### Computed transverse speed of sound and volume per atom in crystals of space group I-42m

The transverse speed of sound and volume per atom shown below were computed for 19 crystals of space group I-42m using r2SCAN in VASP.

```
crystal     transverse speed of sound (km/s)  volume per atom (Å³)
In4GeBi2Te                               1.7                35.620
AlAgHg2Te4                               1.5                33.045
Au2HgSiTe4                               1.4                30.936
In4GeP2Te                                2.3                29.004
Cu2HgSiTe4                               1.9                28.020
Cu2HgBr4                                 1.1                27.559
NbCu3Te4                                 1.5                27.003
In4AsP3                                  2.6                26.396
GaInAg2S4                                2.0                22.932
BeAg2PbS4                                1.9                21.834
NbCu3Se4                                 1.7                21.793
Mg2ScCuS4                                2.6                21.791
Si7Sn                                    4.5                21.678
HfBeAg2S4                                1.7                21.154
Mg2AlCuS4                                3.1                20.403
BeAg2GeS4                                2.4                19.726
Si7C                                     5.8                17.133
Zr3HfO8                                  3.1                11.216
Al4CN2O                                  5.9                10.773
```

The highest transverse speed of sound in the table belongs to Al4CN2O (5.9 km/s), and the lowest to Cu2HgBr4 (1.1 km/s). A higher transverse speed of sound generally goes along with a smaller volume per atom in this set. An example of an exception is provided by In4AsP3 and HfBeAg2S4. The transverse speed of sound is higher for In4AsP3 (2.6 km/s) than for HfBeAg2S4 (1.7 km/s), but the volume per atom is larger for In4AsP3, at 26.396 Å³ against 21.154 Å³. The 4 crystals that contain mercury have a mean transverse speed of sound of 1.5 km/s, compared with 2.9 km/s for the rest.